Calculations with PBEsol in VASP 6.6.1 provide the density of states near the Fermi level and work function of 9 films with (110) faces that contain niobium, which are set out in the table below. The crystal structures used in these calculations had previously been relaxed with PBE.

| crystal | crystal structure | film | DOS within 0.2 eV of the Fermi level (states/eV per atom) | work function (eV) |
|---|---|---|---|---|
| NbAlRu2(110) | Heusler | 4.4 Å | 0.845 | 4.70 |
| TaNb3(110) | Fm-3m | 9.4 Å | 1.348 | 4.69 |
| ScNbRu2(110) | – | 9 Å, Nb at the surface | 0.778 | 4.65 |
| Nb(110) | bcc | 9.4 Å | 1.331 | 4.61 |
| NbAl3Pt2(110) | Pmc2_1 | 11.2 Å | 0.561 | 4.56 |
| NbN(110) | zinc blende | 11.8 Å | 0.543 | 4.37 |
| Nb3Ag2(110) | – | 12 Å, Ag at the surface | 0.976 | 4.16 |
| Nb3Fe2(110) | – | 12 Å, Fe at the surface | 1.458 | 4.11 |
| TiNbCN(110) | P4/mmm | 8.8 Å | 0.409 | 3.44 |

Within this set, NbAlRu2(110) has the largest work function, at 4.70 eV, whereas TiNbCN(110) has the smallest work function, at 3.44 eV. In this table, the work function and the density of states near the Fermi level do not appear to be related in any clear way. Nb3Ag2(110) and Nb3Fe2(110) share almost the same work function (4.16 eV as against 4.11 eV), and yet the density of states near the Fermi level of Nb3Ag2(110), 0.976 states/eV per atom, stands clearly apart from the 1.458 states/eV per atom of Nb3Fe2(110).